Table of maximum atomic spin moments for crystals that contain oxygen

The workflow computed maximum atomic spin moments for 9 crystals that contain oxygen. It used PBEsol as the method and SIESTA 5.4.2 as the program. The results are collected in the following table. The calculations start from structures that had already been relaxed with PBE. The mean atomic mass is fixed by the composition. The calculations play no part in it.

```
crystal,structure,mean atomic mass (u),max. spin moment of an atom (μB)
Nb2WMoO8,C2/m,49.47,0.41
NbVO4,Cmmm,34.64,1.56
GaFeO3,R-3,34.71,3.96
VO2,P2_1/c,27.65,1.05
MgCr4FeO8,Imm2,29.72,3.53
Fe3PO7,R3m,28.23,4.10
NbFeO4,I-4m2,35.46,3.80
BaMnO3,P6_3/mmc,48.05,2.67
TiNbV2O8,C2/m,30.89,1.32
```

No clear tendency links the mean atomic mass to the maximum atomic spin moment in these data. Of the crystals in the table, 4 contain iron. Their mean maximum atomic spin moment is 3.85 μB. For the rest the mean is 1.40 μB.